Poisson's ratio, density of states near the Fermi level and Young's modulus of crystals with the rock-salt structure

Values of Poisson's ratio, density of states near the Fermi level and Young's modulus for 9 crystals with the rock-salt structure are given below. They were computed with GPAW using LDA.

```
crystal  Poisson's ratio  DOS within 0.2 eV of the Fermi level (states/eV per atom)  Young's modulus (GPa)
GeSn               0.358                                                       0.52                  60.32
ZnTe               0.318                                                       0.48                  78.31
TiGe               0.379                                                       0.31                  93.96
ScSb               0.279                                                       0.18                 104.07
ScN                0.192                                                       0.03                 424.42
HfN                0.260                                                       0.30                 447.93
HfC                0.204                                                       0.14                 480.30
NbC                0.218                                                       0.35                 556.27
TaC                0.228                                                       0.30                 588.72
```

A higher density of states near the Fermi level mostly goes with a higher Poisson's ratio. One exception: density of states near the Fermi level is 0.35 states/eV per atom for NbC and 0.18 states/eV per atom for ScSb, while Poisson's ratio is 0.218 for NbC and 0.279 for ScSb, so the Poisson's ratio of NbC is lower despite its higher density of states near the Fermi level.